Fermi velocity, maximum atomic spin moment and density of states near the Fermi level of crystals that contain nickel

For this exercise we computed the Fermi velocity, maximum atomic spin moment and density of states near the Fermi level of 11 crystals that contain nickel with optB88-vdW, using SIESTA 5.4.2, and collected the results in the following table. The crystal structures used here had been relaxed beforehand with PBEsol.

```
crystal,structure,mean Fermi velocity (×10⁵ m/s),max. spin moment of an atom (μB),DOS within 0.2 eV of the Fermi level (states/eV per atom)
CoNiCu,Imm2,2.305,1.56,1.192
NiPd2Rh,Pmm2,2.308,0.73,1.672
MnNiPd2,Pmm2,2.343,3.49,1.143
Co2NiAg,Pmm2,2.346,1.64,1.175
CoNiPd2,Pmm2,2.981,1.87,1.052
FeNiPt2,Pmmm,3.167,2.98,1.052
CoNiPt,Imm2,3.202,1.77,0.948
FeNi,WC type,3.203,2.30,0.931
CoNiPt,P3m1,3.291,1.78,1.167
MnFeNiPd,P4mm,3.510,3.56,0.716
Fe2NiPt,Pmmm,4.123,2.73,0.607
```

Crystals with a higher density of states near the Fermi level tend to have a smaller maximum atomic spin moment. Not every pair follows the trend. Compare MnNiPd2 and CoNiPt (Imm2): the density of states near the Fermi level is 1.143 states/eV per atom for MnNiPd2 and 0.948 states/eV per atom for CoNiPt (Imm2), while the maximum atomic spin moment is 3.49 μB and 1.77 μB, so here the maximum atomic spin moment is larger for the crystal whose density of states near the Fermi level is higher. The maximum atomic spin moment is largest for MnFeNiPd, at 3.56 μB, and smallest for NiPd2Rh, at 0.73 μB.